Computed mean nearest-neighbour distance, density and formation energy for a set of crystals of space group Imm2

The table lists the mean nearest-neighbour distance, density and formation energy of 15 crystals of space group Imm2, calculated with PBE in VASP. Unlike the other columns, the mean atomic mass was derived from the chemical formula rather than from the calculations.

```
crystal	mean atomic mass (u)	mean nearest-neighbour distance (Å)	density (g/cm³)	formation energy (eV/atom)
TiTa2CrO8	49.1	1.9911	7.20	-2.69
ZrHf6MoN4	109.5	2.1947	12.03	-1.13
Sc2GeTe3S	82.5	2.7518	4.93	-0.88
MgCd2Te2S	89.4	2.6915	4.70	-0.68
B3PN2	15.2	1.6483	3.25	-0.51
BaSrSn	114.6	3.5175	4.45	-0.46
SnPb4Te4Se	153.7	3.1673	7.52	-0.41
Al6GaSbAs6	57.4	2.5042	3.89	-0.40
VNiPd	72.0	2.5770	9.18	-0.23
Al4In4Bi3As5	98.0	2.6141	5.44	-0.15
AlGaAsP3	44.1	2.4133	3.28	-0.12
Al2CuAg	56.3	2.6608	6.09	-0.06
Ga2Sb3As2P3	74.7	2.4904	4.76	-0.02
Co3NiCu	59.8	2.4533	8.96	0.06
Si2GeSn3	80.8	2.5988	4.70	0.13
```

Crystals with a higher mean atomic mass generally had a larger mean nearest-neighbour distance, although the trend was not strict. An exception was ZrHf6MoN4, whose mean atomic mass of 109.5 u exceeded the 56.3 u of Al2CuAg, while its mean nearest-neighbour distance of 2.1947 Å was smaller than the 2.6608 Å of Al2CuAg. With 3.5175 Å, BaSrSn showed the largest mean nearest-neighbour distance of all entries. At the other end, the mean nearest-neighbour distance of B3PN2 was 1.6483 Å.

Whether all of these crystals can actually be made was not addressed by the calculations, and some of them exist only on paper.